### Crystals that contain tungsten: calculated volume per atom and density

Using the unnamed code at the PBE level, we calculated the volume per atom and density of 19 crystals that contain tungsten. The results are tabulated below. Note on the mean atomic mass: it follows from the composition and is not an output of the calculations.

| crystal | mean atomic mass (u) | volume per atom (Å³) | density (g/cm³) |
|---|---|---|---|
| WMoSe6 (Cmmm) | 94.20 | 32.819 | 4.8 |
| WPb3BrClO5 (Cmcm) | 90.98 | 19.848 | 7.6 |
| WMoO6 (Cmmm) | 46.97 | 15.252 | 5.1 |
| CrAl10W (P312) | 42.14 | 15.120 | 4.6 |
| Ca2CrWO8 (I-4m2) | 37.00 | 14.837 | 4.1 |
| HfWSiC (Pmmm) | 100.61 | 14.518 | 11.5 |
| W3MoO12 (P4) | 52.47 | 14.213 | 6.1 |
| YbWSnO6 (P4mm) | 63.51 | 13.838 | 7.6 |
| Hf3Al2W3C4 (P-3m1) | 99.08 | 13.610 | 12.1 |
| TiVWC (R3m) | 73.67 | 13.185 | 9.3 |
| Sr2MgWO6 (I4/m) | 47.94 | 12.707 | 6.3 |
| Sr2NiWO6 (I4/m) | 51.38 | 12.515 | 6.8 |
| CoWP (Pnma) | 91.25 | 12.212 | 12.4 |
| NbWO4 (P-42_1m) | 56.79 | 11.709 | 8.1 |
| TaWC2 (P4/mmm) | 97.20 | 10.838 | 14.9 |
| TaW5N6 (Cm) | 98.68 | 10.432 | 15.7 |
| WMoN2 (Cm) | 76.95 | 10.132 | 12.6 |
| WMo3N4 (Fmm2) | 65.96 | 10.098 | 10.8 |
| AlW3Mo2N6 (Cm) | 71.20 | 10.008 | 11.8 |

TaW5N6 tops the table for density with 15.7 g/cm³, while Ca2CrWO8 comes last with 4.1 g/cm³. The density and the mean atomic mass broadly move together: crystals with a higher density mostly show a higher mean atomic mass. The tendency does not hold for NbWO4 and WMoSe6. The density is 8.1 g/cm³ for NbWO4 and 4.8 g/cm³ for WMoSe6, while the mean atomic mass is 56.79 u and 94.20 u respectively, so the mean atomic mass of NbWO4 is lower. The heavier atoms of WMoSe6 are outweighed by the space they occupy: the volume per atom is 32.819 Å³ for WMoSe6 and 11.709 Å³ for NbWO4. This is why WMoSe6 is less dense than NbWO4. The mean density is 12.7 g/cm³ among the 4 crystals that contain nitrogen and 8.1 g/cm³ among the rest.